# Point defects in crystals that contain magnesium: outward shift of the neighbours and maximum shift of a host atom

The table covers 10 point defects in crystals that contain magnesium. For each one it lists the outward shift of the neighbours and maximum shift of a host atom, as calculated in LAMMPS with EAM.

| crystal | crystal structure | defect | mean outward shift of neighbours (Å) | max. shift of a host atom (Å) |
|---|---|---|---|---|
| MgAlAu2 | P6_3/mmc | Al vacancy, cell of 31 atoms | −0.2 | 0.203 |
| MgPd3 | I4/mmm | Pd-on-Mg antisite, cell of 32 atoms | −0.1 | 0.076 |
| MgAl3 | Cmmm | Mg vacancy, cell of 31 atoms | −0.1 | 0.105 |
| MgAl2 | Cmmm | Al vacancy (site 3 of 3), cell of 35 atoms | −0.1 | 0.199 |
| Mg5Pb | R32 | Pb vacancy, cell of 23 atoms | 0.0 | 0.041 |
| Mg2Cu3Au | R-3m | Cu vacancy, −0.75% biaxial strain in the (0001) plane, cell of 23 atoms | 0.0 | 0.127 |
| Mg2Pb | CdI2 type | Mg-on-Pb antisite, cell of 27 atoms | 0.0 | 0.032 |
| MgCu2 | cubic Laves | Mg vacancy, cell of 23 atoms | 0.0 | 0.050 |
| Mg | R-3m | Mg vacancy (site 2 of 2), cell of 26 atoms | 0.0 | 0.018 |
| MgAu | CsCl type | Mg-on-Au antisite, cell of 32 atoms | 0.0 | 0.038 |

A larger maximum shift of a host atom usually goes with a smaller outward shift of the neighbours in this table. This is a tendency, and it has exceptions. The Cu vacancy in Mg2Cu3Au and the Pd-on-Mg antisite in MgPd3 run against this: the Cu vacancy in Mg2Cu3Au has the larger maximum shift of a host atom (0.127 Å against 0.076 Å), yet its outward shift of the neighbours is larger (0.0 Å against −0.1 Å).